The following table contains calculated values: the maximum shift of a host atom, maximum gap near the Fermi level and outward shift of the neighbours of 8 point defects in crystals that contain oxygen, obtained with PW91 in SIESTA.

| crystal | crystal structure | defect | max. shift of a host atom (Å) | max. gap near the Fermi level (eV) | mean outward shift of neighbours (Å) |
|---|---|---|---|---|---|
| LiPbIO | C2/m | I vacancy, cell of 23 atoms | 0.65 | 2.144 | 0.4 |
| KNa2AuO2 | Pnnm | O vacancy, cell of 23 atoms | 0.35 | 1.530 | -0.1 |
| MgZn5O6 | P3m1 | O vacancy (site 1 of 6), cell of 35 atoms | 0.29 | 1.347 | -0.2 |
| CaMgZnO3 | P3m1 | O vacancy (next to 3 Mg and 1 Zn), cell of 23 atoms | 0.29 | 1.289 | 0.0 |
| Mg2ZnCdO4 | P3m1 | Mg vacancy (site 2 of 2), cell of 31 atoms | 0.28 | 0.845 | 0.2 |
| ZrHfO4 | P-4m2 | Hf vacancy, cell of 23 atoms | 0.21 | 2.896 | 0.1 |
| MgCO3 | R-3c | O vacancy, cell of 39 atoms | 0.19 | 3.318 | -0.2 |
| HfSnO4 | Cmmm | Hf-on-Sn antisite, cell of 24 atoms | 0.01 | 1.990 | 0.0 |

Sorting the crystals by outward shift of the neighbours gives no recognizable order in the maximum shift of a host atom.